Computed minimum direct gap, mean nearest-neighbour distance and density for crystals that contain selenium

The table below lists the minimum direct gap, mean nearest-neighbour distance and density of 7 crystals that contain selenium, as calculated with LDA in SIESTA 5.4.2. Unlike the other columns, the mean atomic mass was not calculated but derived from the formula.

\begin{tabular}{lrrrrr}
\hline
crystal & structure & mean atomic mass (u) & minimum direct gap (eV) & mean nearest-neighbour distance (Å) & density (g/cm³) \\
\hline
Mg5PbSe3S3 & Cm & 55.2 & 2.483 & 2.49 & 3.60 \\
Zn4SeS3 & P-43m & 54.6 & 2.014 & 2.33 & 4.58 \\
ScCuSe2 & I-42d & 66.6 & 1.376 & 2.44 & 4.77 \\
W2Mo2Se5S3 & P3m1 & 87.6 & 1.323 & 2.46 & 7.82 \\
SnSeS & P6\_3mc & 76.6 & 0.701 & 2.64 & 5.42 \\
CdSe & wurtzite & 95.7 & 0.624 & 2.61 & 5.79 \\
MgIn4CdSe8 & F-43m & 87.7 & 0.487 & 2.64 & 5.66 \\
\hline
\end{tabular}

The density ranges from 3.60 g/cm³ for Mg5PbSe3S3 to 7.82 g/cm³ for W2Mo2Se5S3. Crystals with a higher density tend to have a higher mean atomic mass as well, although the relation is not strict. This does not hold for Zn4SeS3 and Mg5PbSe3S3. The density is 4.58 g/cm³ for Zn4SeS3 and 3.60 g/cm³ for Mg5PbSe3S3, while the mean atomic mass is 54.6 u and 55.2 u, so the mean atomic mass of Zn4SeS3 is lower. The lower density of Mg5PbSe3S3 relative to Zn4SeS3, despite its heavier atoms, is explained by its volume per atom of 25.420 Å³, compared with 19.808 Å³ for Zn4SeS3.